Crystals of three elements: mean nearest-neighbour distance and maximum zone-centre phonon frequency without LO shift

This covers 17 crystals of three elements. For each one the table gives mean nearest-neighbour distance and maximum zone-centre phonon frequency without LO shift, calculated with r2SCAN in the unnamed code.

| crystal | mean nearest-neighbour distance (Å) | max. phonon at Γ, no LO shift (cm⁻¹) |
|---|---|---|
| LiTaSe3 (R3c) | 2.48 | 297.1 |
| InAuO (P-42m) | 2.10 | 558.9 |
| NaCuTe (P4/nmm) | 2.85 | 165.9 |
| Hf2SnC (P6_3/mmc) | 2.47 | 582.2 |
| Zr3HfO8 (I-42m) | 2.07 | 708.5 |
| YScO3 (Cm) | 2.10 | 666.7 |
| AlCuS2 (P6_3/mmc) | 2.20 | 503.1 |
| LiInO (P4/mmm) | 2.15 | 381.4 |
| TiNiSi (half-Heusler) | 2.40 | 342.2 |
| Zr2RuSi (P6_3/mmc) | 2.72 | 386.2 |
| GeSnP2 (I-42d) | 2.46 | 352.7 |
| ZrGeO4 (P-4m2) | 1.94 | 712.9 |
| TaVN2 (Pmm2) | 2.14 | 647.1 |
| LiGePb (P6_3/mmc) | 2.96 | 286.4 |
| KBiTe2 (R-3m) | 3.26 | 129.6 |
| GaAlP2 (P-4m2) | 2.37 | 438.5 |
| TiTaC2 (Pmmn) | 2.19 | 672.0 |

If you sort by maximum zone-centre phonon frequency without LO shift, the mean nearest-neighbour distance mostly drops as you go. A higher maximum zone-centre phonon frequency without LO shift tends to mean a smaller mean nearest-neighbour distance. The trend breaks for Hf2SnC and LiInO. Their maximum zone-centre phonon frequencies without LO shift are 582.2 cm⁻¹ and 381.4 cm⁻¹, their mean nearest-neighbour distances 2.47 Å and 2.15 Å. So Hf2SnC has the higher maximum zone-centre phonon frequency without LO shift but a larger mean nearest-neighbour distance.

Likewise for TiTaC2 and InAuO. For TiTaC2 the maximum zone-centre phonon frequency without LO shift is 672.0 cm⁻¹, for InAuO it is 558.9 cm⁻¹. So TiTaC2 has the higher maximum zone-centre phonon frequency without LO shift. But the mean nearest-neighbour distance of TiTaC2 (2.19 Å) is larger than that of InAuO (2.10 Å). The maximum zone-centre phonon frequency without LO shift is almost equal for LiInO (381.4 cm⁻¹) and Zr2RuSi (386.2 cm⁻¹). The mean nearest-neighbour distance is not. It is 2.15 Å for LiInO and 2.72 Å for Zr2RuSi. For maximum zone-centre phonon frequency without LO shift, ZrGeO4 is at the top with 712.9 cm⁻¹. KBiTe2 is at the bottom with 129.6 cm⁻¹. I split the table. The 5 crystals that contain oxygen average 605.7 cm⁻¹ in maximum zone-centre phonon frequency without LO shift. The remaining ones average 400.2 cm⁻¹.